Maximum atomic spin moment, gap between filled and empty levels and change in volume per atom in a set of hydrogen-doped crystals

The table below gives the maximum atomic spin moment, gap between filled and empty levels and change in volume per atom of 10 hydrogen-doped crystals, calculated with PBEsol in the unnamed plane-wave code.

| crystal | crystal structure | defect | max. spin moment of an atom (μB) | gap between filled and empty levels (eV) | change in volume (%) |
|---|---|---|---|---|---|
| LiNbO3 | R-3 | H-doped, cell of 40 atoms | 0.2 | 0.399 | 0.24 |
| Si2N2O | Cmc2_1 | H-doped, cell of 60 atoms | 0.1 | 0.733 | 0.79 |
| GeO2 | P4_12_12 | H-doped, cell of 24 atoms | 0.1 | 0.308 | 2.61 |
| Y2Si2O7 | P2_1/m | H-doped, cell of 44 atoms | 0.1 | 0.910 | −0.31 |
| BeO | wurtzite | H-doped, cell of 72 atoms | 0.1 | 0.954 | 0.40 |
| SiO2 | Ibam | H-doped, cell of 54 atoms | 0.1 | 1.182 | 3.19 |
| MgAl2O4 | Cmcm | H-doped, cell of 70 atoms | 0.1 | 0.807 | 0.67 |
| HfO2 | Pca2_1 | H-doped, cell of 24 atoms | 0.1 | 0.081 | −0.36 |
| TaNbO5 | P2/m | H-doped, cell of 28 atoms | 0.1 | 0.093 | 5.04 |
| Y2O3 | Ia-3 | H-doped, cell of 40 atoms | 0.1 | 0.508 | 0.18 |

Across these entries, the maximum atomic spin moment and the gap between filled and empty levels vary without an evident pattern between them. Among these crystals, H-doped SiO2 has the largest gap between filled and empty levels (1.182 eV) and H-doped HfO2 the smallest (0.081 eV).